**Calculated outward shift of the neighbours and maximum shift of a host atom for point defects in crystals that contain tantalum**

For 11 point defects in crystals that contain tantalum, the outward shift of the neighbours and maximum shift of a host atom were computed at the MACE-MPA-0 level in MACE and are listed here.

| crystal | crystal structure | defect | mean outward shift of neighbours (Å) | max. shift of a host atom (Å) |
|---|---|---|---|---|
| K2TaNbO6 | Pm | O vacancy (site 2 of 5), cell of 29 atoms | 0.116 | 0.3 |
| TaNbC2 | P-6m2 | Nb-on-Ta antisite, cell of 32 atoms | 0.015 | 0.0 |
| Hf2TaNbC4 | P2/m | Hf-on-Nb antisite, cell of 32 atoms | 0.017 | 0.0 |
| TaNbN2 | Imm2 | Ta vacancy, cell of 31 atoms | 0.085 | 0.1 |
| TaCrO4 | Cmmm | O vacancy (next to 2 Cr and 1 Ta), cell of 23 atoms | 0.130 | 0.4 |
| Ta3VO10 | Amm2 | O vacancy (site 5 of 6), cell of 27 atoms | 0.458 | 0.5 |
| TaCu3Se4 | P-43m | Cu-on-Ta antisite, cell of 32 atoms | -0.020 | 0.0 |
| Ta7Nb | Im-3m | Ta-on-Nb antisite, cell of 32 atoms | 0.009 | 0.0 |
| TaC | rock salt | C vacancy, cell of 31 atoms | 0.066 | 0.1 |
| TaNbAs2 | Imm2 | Ta-on-Nb antisite, −2.4% biaxial strain in the (001) plane, cell of 36 atoms | 0.000 | 0.0 |
| Ta3Sn | Pm-3n | Ta-on-Sn antisite, cell of 32 atoms | -0.034 | 0.0 |

At the top of the range for outward shift of the neighbours was the O vacancy in Ta3VO10 with 0.458 Å. At the bottom was the Ta-on-Sn antisite in Ta3Sn with -0.034 Å. As a tendency, a larger outward shift of the neighbours went with a larger maximum shift of a host atom in this table. The mean outward shift of the neighbours was 0.235 Å among the 3 crystals that contain oxygen and 0.017 Å among the rest.